Point defects in crystals that contain hafnium: defect formation energy and outward shift of the neighbours

Calculations with PET-OMat-S, carried out in UPET, yielded the defect formation energy and outward shift of the neighbours of the 7 point defects in crystals that contain hafnium shown in the table.

```
crystal,crystal structure,defect,defect formation energy (eV),mean outward shift of neighbours (Å)
SrHfNi2Sb2,R3m,"Sr vacancy, cell of 23 atoms",2.587,-0.027
HfB2,P6/mmm,"Hf vacancy, cell of 23 atoms",5.030,-0.013
ZrHf2MoPb2,Immm,"Zr-on-Pb antisite, cell of 36 atoms",1.127,-0.009
ZrHfCO,R3m,"Zr-on-Hf antisite, cell of 28 atoms",-0.067,0.050
HfTiTa2Si8,Pm,"Ta-on-Si antisite (site 3 of 8), cell of 24 atoms",1.471,0.085
HfN,NiAs type,"Hf vacancy, cell of 35 atoms",-0.141,0.112
ZrHfO4,P-4m2,"Hf vacancy, cell of 23 atoms",16.346,0.173
```

The outward shift of the neighbours and the defect formation energy vary largely independently of each other in the table. Values of defect formation energy extend from -0.141 eV, calculated for the Hf vacancy in HfN, up to 16.346 eV, calculated for the Hf vacancy in ZrHfO4.